# Table of volume per atom, effective electron mass and lattice parameter c for crystals of space group R3 that contain oxygen

This table covers 7 crystals of space group R3 that contain oxygen. Their volume per atom, effective electron mass and lattice parameter c were calculated with PBE+D3 using CP2K 2026.2.

```
crystal         volume per atom (Å³)  electron mass (mₑ)    c (Å)
MgZnSn2O6                      11.84                 0.2  14.2524
AlIn3O6                        11.91                 0.2  14.1818
AlGa2InO6                      10.35                 0.2  13.5758
AlGa3O6                         9.68                 0.3  13.4414
Al2GaInO6                       9.91                 0.3  13.4193
Ba3Mg2CdB3O9F3                 14.50                 0.5  12.8350
Ba3CaMg2B3O9F3                 14.54                 0.5  12.6946
```

Of the crystals listed, MgZnSn2O6 has the largest lattice parameter c, 14.2524 Å, and Ba3CaMg2B3O9F3 the smallest, 12.6946 Å. A larger effective electron mass goes, on the whole, with a smaller lattice parameter c.